### Computed band gaps for crystals of space group Fm-3m

We calculated the band gaps of 11 crystals of space group Fm-3m. The method was HSE06@PBE. The calculations ran in GPAW 26.7.0. Before these calculations, all structures were relaxed with PBEsol. The mean atomic mass is not a result of the calculations. It follows from the formula.

| crystal | mean atomic mass (u) | band gap (eV) |
|---|---|---|
| Rb2MgZnH6 | 26.67 | 1.321 |
| LuYAl2O6 | 41.38 | 4.807 |
| K3As | 48.05 | 1.340 |
| Cs2GeF6 | 50.27 | 8.640 |
| Na2PtCl6 | 50.42 | 2.994 |
| Cs2NaInF6 | 51.76 | 7.835 |
| Ba2SbPO6 | 52.34 | 2.912 |
| SrCaHf2O6 | 58.07 | 5.585 |
| Ba2LaNbO6 | 60.25 | 4.939 |
| ZnAg6Cl8 | 66.41 | 2.620 |
| Ag2SeBr6 | 86.02 | 1.980 |

The mean atomic mass does not tell us much about the band gap here.

Whether all of these crystals can be made is not answered by such calculations. Some of them have only been studied on paper.